Here are 12 crystals that contain iron with their net spin moments per atom, calculated with PBE using VASP. Keep in mind that the mean atomic mass comes from the formula, not from the calculations.

| crystal | mean atomic mass (u) | net moment per atom (μB) |
|---|---|---|
| Fe2Pt (CdI2 type) | 102.26 | 1.98 |
| Fe4CoPt3 (I4/mmm) | 108.44 | 1.74 |
| Fe6Ni5Pt (P4/mmm) | 68.63 | 1.65 |
| Fe10Si6C (P-31m) | 43.47 | 0.79 |
| Fe3CoNi2P3 (Amm2) | 48.53 | 0.52 |
| La2ScFeO6 (P-6m2) | 47.46 | 0.43 |
| BaFeCu9As4 (C2/m) | 70.99 | 0.19 |
| Hf6Fe16Si7 (Fm-3m) | 74.52 | 0.18 |
| Al2FeBi3O9 (P4/mmm) | 58.72 | 0.16 |
| FeCl3 (ReO3 type) | 40.55 | 0.00 |
| LiTiFeO4 (Imm2) | 24.95 | 0.00 |
| Al2GaFe (P4_2/mnm) | 44.88 | 0.00 |

A mean net spin moment per atom of 1.79 μB holds for the 3 crystals that contain platinum, compared with 0.25 μB for the others. On the whole, the mean atomic mass rises with the net spin moment per atom in this table. Fe10Si6C and Hf6Fe16Si7 go the other way. The net spin moment per atom is 0.79 μB for Fe10Si6C and 0.18 μB for Hf6Fe16Si7, so larger for Fe10Si6C, but the mean atomic mass of Fe10Si6C is lower, 43.47 u against 74.52 u. These results don't settle which of the crystals can be made. A few of them exist only on paper.